8 crystals of three elements, longitudinal speed of sound and elastic constant C44. All values calculated with PET-OMat-S+D3(BJ) in UPET.

| crystal | structure | longitudinal speed of sound (km/s) | C44 (GPa) |
|---|---|---|---|
| MgHgTe2 | R3m | 3.00 | 10.15 |
| Cd4Te3Se | P-43m | 3.21 | 17.55 |
| Cd2TeS | P3m1 | 3.42 | 9.25 |
| In4Sb3P | P-43m | 3.67 | 27.59 |
| Ba6GeO8 | Fm-3m | 4.85 | 37.23 |
| LaScO3 | P-6m2 | 6.18 | 22.32 |
| YScN2 | P-4m2 | 6.51 | 56.55 |
| CaLiH3 | cubic perovskite | 8.46 | 58.21 |

In most cases, the higher the longitudinal speed of sound, the higher the elastic constant C44. Against the tendency: longitudinal speed of sound 3.42 km/s for Cd2TeS and 3.00 km/s for MgHgTe2, elastic constant C44 9.25 GPa and 10.15 GPa. The elastic constant C44 of Cd2TeS is thus lower despite its higher longitudinal speed of sound. The mean elastic constant C44 is 12.32 GPa among the 3 crystals that contain tellurium and 40.38 GPa among the others.